I calculated the volume per atom and density for 7 crystals that contain selenium with PBEsol, using VASP 6.6.1, and put the results in the table below.

```
crystal	volume per atom (Å³)	density (g/cm³)
HfTa3Se5O3 (Pmm2)	19.2	8.371
Mn2BiSbSe4I2 (Cm)	26.1	6.430
Cd4Te3Se (Amm2)	32.7	5.790
Ge3SnSe4 (R3m)	23.4	5.786
VGaCu2Se4 (I-4)	21.4	5.471
CdAg2SnSe2S2 (Ama2)	25.7	5.404
CdSiSeC (P3m1)	19.6	4.913
```

In this set, knowing the density doesn't tell you much about the volume per atom. For reference: take the mean atomic mass in u, divide by the volume per atom in Å³, and multiply by 1.6605. That gives the density in g/cm³. At the top end for volume per atom is Cd4Te3Se with 32.7 Å³. At the bottom is HfTa3Se5O3 with 19.2 Å³. Cd4Te3Se and Ge3SnSe4 are practically tied on density (5.790 g/cm³ vs. 5.786 g/cm³), while the volume per atom differs clearly (32.7 Å³ vs. 23.4 Å³). Bear in mind that some of these crystals exist only on paper, and calculations like these don't show which ones can be made.